**Calculated densities of states near the Fermi level of crystals of space group P6_3/mmc**

Calculations with LAK in VASP provided the densities of states near the Fermi level of the 8 crystals of space group P6_3/mmc in the table. All crystal structures were relaxed beforehand with PBEsol. The mean atomic mass in the table is determined by the composition alone and is not an output of the calculations.

| crystal | DOS within 0.2 eV of the Fermi level (states/eV per atom) | mean atomic mass (u) |
|---|---|---|
| MoB2 | 0.17 | 39.2 |
| Ru2C3 | 0.55 | 47.6 |
| MoC | 0.31 | 54.0 |
| Ti2TaC2 | 0.61 | 60.1 |
| MnFeGe | 0.96 | 61.1 |
| AgGeB | 0.15 | 63.8 |
| AgPbB | 0.17 | 108.6 |
| InAu2 | 0.24 | 169.6 |

The data give no indication of a systematic dependence of the density of states near the Fermi level on the mean atomic mass. The 3 crystals that contain boron have a mean density of states near the Fermi level of 0.16 states/eV per atom, compared with 0.53 states/eV per atom for the others.